### Calculated degree of spin polarisation near the Fermi level and maximum atomic spin moment for crystals that contain gold

The values in the following table are the degree of spin polarisation near the Fermi level and maximum atomic spin moment of 7 crystals that contain gold. I obtained them from PBEsol calculations carried out in FLEUR. Of the quantities listed, only the mean atomic mass is not a calculated value, because it is given by the formula.

| crystal | mean atomic mass (u) | degree of spin polarisation (%) | max. spin moment of an atom (μB) |
|---|---|---|---|
| MnCoNi5Au (Pmmm) | 75.5 | 26 | 2.95 |
| Ni2AgAu (Pmm2) | 105.6 | 63 | 0.41 |
| LaNi4Au (P-6m2) | 95.1 | 41 | 0.26 |
| ErAuSn (half-Heusler) | 161.0 | 94 | 2.54 |
| AlNi6Au (P4/mmm) | 72.0 | 41 | 0.33 |
| EuAuSb (P6_3/mmc) | 156.9 | 94 | 6.75 |
| Mn2CoAuGe2 (P-6m2) | 85.2 | 18 | 2.99 |

On the whole, the degree of spin polarisation near the Fermi level is higher where the mean atomic mass is higher. Mn2CoAuGe2 has a higher mean atomic mass than AlNi6Au (85.2 u against 72.0 u), yet its degree of spin polarisation near the Fermi level is lower: 18 % against 41 %. I compared the 4 crystals that contain nickel with the remainder. Their mean degree of spin polarisation near the Fermi level is 43 %, that of the others 69 %.